### Calculated minimum optical phonon frequency, Young's modulus, elastic constant C12 and longitudinal speed of sound of crystals that contain indium

Listed below are 9 crystals that contain indium together with their minimum optical phonon frequency, Young's modulus, elastic constant C12 and longitudinal speed of sound. Each value is the result of a PBEsol calculation performed in VASP.

| crystal | min. optical phonon at Γ (cm⁻¹) | Young's modulus (GPa) | C12 (GPa) | longitudinal speed of sound (km/s) |
|---|---|---|---|---|
| GaIn5P6 (P3m1) | 34.27 | 87.0 | 48.52 | 4.92 |
| In2SiF6 (Fm-3m) | 44.53 | 11.6 | 21.19 | 2.68 |
| In4Sb3N (P-4m2) | 23.79 | 43.4 | 48.60 | 3.51 |
| MnInCl3 (R3m) | 22.23 | 40.5 | 25.19 | 3.82 |
| PaInRu2 (Heusler) | 99.99 | 79.9 | 175.04 | 4.25 |
| Zn2InCuS4 (I-42m) | 79.36 | 80.8 | 64.95 | 5.10 |
| LiInS2 (P3m1) | 54.63 | 38.0 | 35.73 | 4.02 |
| GaIn2As2P (P-4m2) | 40.29 | 81.6 | 28.27 | 4.48 |
| AlInSbP (P-4m2) | 46.34 | 76.1 | 27.39 | 4.68 |

No crystal in the table exceeds the longitudinal speed of sound of Zn2InCuS4, which is 5.10 km/s, and none falls below that of In2SiF6, which is 2.68 km/s. There is a general tendency for the Young's modulus to be higher in crystals with a higher longitudinal speed of sound.

One departure from the trend concerns LiInS2 and In4Sb3N. With a longitudinal speed of sound of 4.02 km/s, LiInS2 lies above In4Sb3N at 3.51 km/s, but its Young's modulus, 38.0 GPa, is lower than that of In4Sb3N, 43.4 GPa. The mean longitudinal speed of sound is 4.69 km/s for the 3 crystals that contain phosphorus and 3.90 km/s for all other crystals in the table.